For 8 crystals of space group Amm2, the lattice parameter b and lattice parameter c were calculated with PBEsol+D3, using GPAW 26.7.0. The results are given in the following table. Unlike the other columns, the mean atomic mass was derived from the formula of each crystal rather than calculated.

```
crystal     mean atomic mass (u)   b (Å)  c (Å)
AlB3Sb4                    68.31  7.7461  10.98
Al2Ga2AsP3                 45.16  7.7867  10.99
Ga4Sb3As                   89.89  8.4554  11.95
AlB3As4                    44.89  7.1057  10.11
AlB3N4                     14.43  5.4032   7.71
SiGe6Pb                    83.88  8.1898  11.62
AlB3P4                     22.91  6.7730   9.65
Al4Sb3As                   68.52  8.4993  12.01
```

Among these crystals, AlB3N4 had the smallest lattice parameter c (7.71 Å) and Al4Sb3As the largest (12.01 Å). Every crystal held the same rank in lattice parameter b as in lattice parameter c.